Below are volume per atom and formation energy of 8 crystals of two elements. All values were calculated in GPAW with WC.

```
crystal	structure	volume per atom (Å³)	formation energy (eV/atom)
Si3N4	I-43d	9.684	-1.0800
BP	WC type	10.279	0.8073
TiCo	CsCl type	12.790	-0.4228
Al5W	P6_322	15.229	-0.1633
TiPt	CsCl type	15.576	-0.7718
LaN	rock salt	18.145	-1.3642
SiGe	P-6m2	21.413	0.0325
AlSb	Cmcm	22.999	-0.0092
```

Of all entries, BP has the highest formation energy and LaN the lowest formation energy, at 0.8073 eV/atom and −1.3642 eV/atom. Across the table, volume per atom and formation energy vary without a clear relation.